### Elastic constant C11 and lattice parameter a of crystals with the fcc structure

The table below lists elastic constant C11 and lattice parameter a for 10 crystals with the fcc structure, all calculated with PBEsol in VASP.

| crystal | C11 (GPa) | a (Å) |
|---|---|---|
| In | 43.8 | 4.6820 |
| Au | 194.0 | 4.0806 |
| Ru | 522.7 | 3.7681 |
| Ca | 22.9 | 5.4550 |
| Cs | 2.5 | 7.5850 |
| Tc | 474.7 | 3.8296 |
| Mn | 428.6 | 3.4593 |
| Lu | 74.8 | 4.7946 |
| Zn | 131.0 | 3.8433 |
| Ag | 143.4 | 4.0526 |

In this set the elastic constant C11 is highest for Ru (522.7 GPa) and lowest for Cs (2.5 GPa). In most cases, a crystal whose elastic constant C11 is higher has a smaller lattice parameter a. Au runs against this tendency: its elastic constant C11 of 194.0 GPa is higher than that of Zn (131.0 GPa), yet its lattice parameter a, 4.0806 Å, is larger than the 3.8433 Å of Zn.